## Crystals that contain gadolinium and their Debye temperature and density

Each row is one of 10 crystals that contain gadolinium. The columns give the Debye temperature and density. These are calculated values (r2SCAN, the unnamed code). These calculations do not show whether all of these crystals can be made. Some exist only on paper.

```
crystal             elastic Debye temperature (K)  density (g/cm³)
Gd4BiSbO4 (Pmmn)                           249.63              8.3
Gd4BiSbO4 (P4/mmm)                         248.63              8.3
Gd3GaO6 (R3)                               377.89              7.8
Gd4BiSbN4 (P4/mmm)                         185.49              7.8
Gd2C (R-3m)                                216.89              7.7
Gd2O3 (P-4m2)                              329.53              7.4
GdGa3O6 (R3)                               486.08              7.2
Gd3YSc4O12 (Pm)                            540.96              6.2
GdGa3O6 (C2/m)                             457.30              6.1
GdYSc2O6 (Pmn2_1)                          562.24              5.8
```

- For Gd3GaO6 and Gd2C, the density is close: 7.8 g/cm³ versus 7.7 g/cm³. The Debye temperature is not close: 377.89 K versus 216.89 K.
- Compare the density and Debye temperature columns. Mostly, where the density is higher, the Debye temperature is lower.
- Take Gd4BiSbO4 (Pmmn) and Gd4BiSbN4. The density of Gd4BiSbO4 (Pmmn) is higher (8.3 g/cm³ vs. 7.8 g/cm³), but its Debye temperature is higher (249.63 K vs. 185.49 K). This goes against the trend.
- Take the 3 crystals that contain antimony. On average, their density is 8.1 g/cm³. The other crystals average 6.9 g/cm³.